Using VASP 6.6.1 and the r2SCAN method, we computed the band gap and effective electron mass for 12 crystals that contain aluminium, and the table gathers them in one place. The crystal structures used here had been relaxed beforehand with a different method, PBE. Only the mean atomic mass does not come from the calculations, since it is determined by the formula.

| crystal | structure | band gap (eV) | mean atomic mass (u) | electron mass (mₑ) |
|---|---|---|---|---|
| ScAlO3 | R3m | 4.544 | 23.99 | 1.61 |
| LaLuAl2O6 | R32 | 5.503 | 46.38 | 1.58 |
| ScAlCu2O4 | P-3m1 | 2.098 | 32.88 | 0.61 |
| AlInB2N4 | P3m1 | 0.927 | 27.43 | 0.43 |
| AlInP2 | R3m | 1.699 | 50.94 | 0.33 |
| Al4AsP3 | Amm2 | 1.672 | 34.47 | 0.31 |
| AlN | wurtzite | 4.691 | 20.49 | 0.30 |
| Al6BAs6P | Imm2 | 1.223 | 46.66 | 0.28 |
| ScAl3In2N6 | P3m1 | 1.082 | 36.63 | 0.28 |
| Al4SbAsP2 | Pmm2 | 0.857 | 45.82 | 0.28 |
| AlGaSbAs | Cm | 0.699 | 73.35 | 0.15 |
| Al3Sb2As | P3m1 | 0.736 | 66.56 | 0.12 |

The band gap ranges from 0.699 eV for AlGaSbAs up to 5.503 eV for LaLuAl2O6. As a rule of thumb, the band gap follows the effective electron mass here. A crystal whose effective electron mass is larger mostly has a band gap that is larger. One exception is AlInB2N4. Its effective electron mass of 0.43 mₑ is larger than the 0.30 mₑ of AlN, but its band gap, at 0.927 eV, is smaller than that of AlN, at 4.691 eV. The 3 crystals that contain oxygen have a mean band gap of 4.048 eV, while the rest average 1.510 eV.